# Maximum atomic spin moment and gap between filled and empty levels across point defects in crystals that contain zirconium, as calculated

For 10 point defects in crystals that contain zirconium, the maximum atomic spin moment and gap between filled and empty levels were calculated with PBE in GPAW, and the table gathers the results.

| crystal | crystal structure | defect | max. spin moment of an atom (μB) | gap between filled and empty levels (eV) |
|---|---|---|---|---|
| ZrHf2MoO8 | Amm2 | O vacancy (site 3 of 6), cell of 23 atoms | 1.630 | 0.97 |
| ZrHf2TiO8 | Pm | Cl-doped, cell of 24 atoms | 0.104 | 0.49 |
| Ba2ZrSnO6 | P4/mmm | V-doped, cell of 40 atoms | 0.922 | 0.38 |
| ZrHfSi2O8 | I-4m2 | 16.7% B | 0.128 | 0.21 |
| ZrCrAgSe4 | P2/m | Co-doped, cell of 28 atoms | 2.764 | 0.10 |
| ZrSiC2 | P3m1 | La-doped, cell of 32 atoms | 0.195 | 0.05 |
| Sr2ZrSnO6 | I4/m | Sr vacancy, cell of 29 atoms | 0.111 | 0.00 |
| ZrCdSeC | P3m1 | Ta-doped, cell of 36 atoms | 0.269 | 0.00 |
| BaZrO3 | cubic perovskite | 16.7% N | 0.273 | 0.00 |
| Zr2SiGeO8 | I-4 | Zr vacancy (site 2 of 2), cell of 23 atoms | 0.334 | 0.00 |

Splitting the table helps: the 3 entries that contain hafnium average 0.56 eV in gap between filled and empty levels, the remaining ones 0.08 eV. In this table, gap between filled and empty levels and maximum atomic spin moment show no clear relation.